Ionisation energy and band gap for films with (11-20) faces

The ionisation energy and band gap given here for 14 films with (11-20) faces come from r2SCAN calculations in VASP. Structures had been relaxed with LDA before these calculations.

| crystal | crystal structure | film | ionisation energy (eV) | band gap (eV) |
|---|---|---|---|---|
| LiNbO3(11-20) | R3c | 7.6 Å | 7.41 | 3.1 |
| Mg2SeS(11-20) | R3m | 14.2 Å | 6.51 | 3.6 |
| MgZn3CdS5(11-20) | R3m | 7.7 Å | 6.39 | 3.1 |
| MgZnSe2(11-20) | R3m | 4.0 Å | 6.33 | 3.3 |
| Al2AsP(11-20) | P3m1 | 9.8 Å | 5.85 | 2.0 |
| MgZnO2(11-20) | R3m | 6.4 Å | 5.62 | 2.4 |
| Ga2In2As3P(11-20) | R3m | 4.1 Å | 5.47 | 1.9 |
| Hg2TeSe(11-20) | P3m1 | 4.4 Å | 5.37 | 1.8 |
| In3AsP2(11-20) | P3m1 | 8.3 Å | 5.33 | 1.5 |
| TiClF(11-20) | P6_3/mmc | 8.1 Å | 4.28 | 0.5 |
| NaSnP(11-20) | P6_3mc | 3.8 Å | 3.90 | 0.8 |
| Y2Ga5In3N10(11-20) | – | 8 Å, Y at the surface | 3.74 | 1.6 |
| SrAgAs(11-20) | P6_3/mmc | 8.9 Å | 3.70 | 0.6 |
| Ba2PCl(11-20) | R-3m | 11.4 Å | 3.01 | 1.0 |

- Crystals with a larger band gap mostly have a higher ionisation energy.
- The tendency fails for Ba2PCl(11-20) compared with TiClF(11-20): band gap 1.0 eV against 0.5 eV, yet ionisation energy 3.01 eV against 4.28 eV, so its ionisation energy is lower despite its larger band gap.
- LiNbO3(11-20) has the highest ionisation energy in the table (7.41 eV), Ba2PCl(11-20) the lowest ionisation energy (3.01 eV).
- Of the crystals, 4 contain magnesium. Their mean ionisation energy is 6.21 eV, against 4.81 eV for the rest.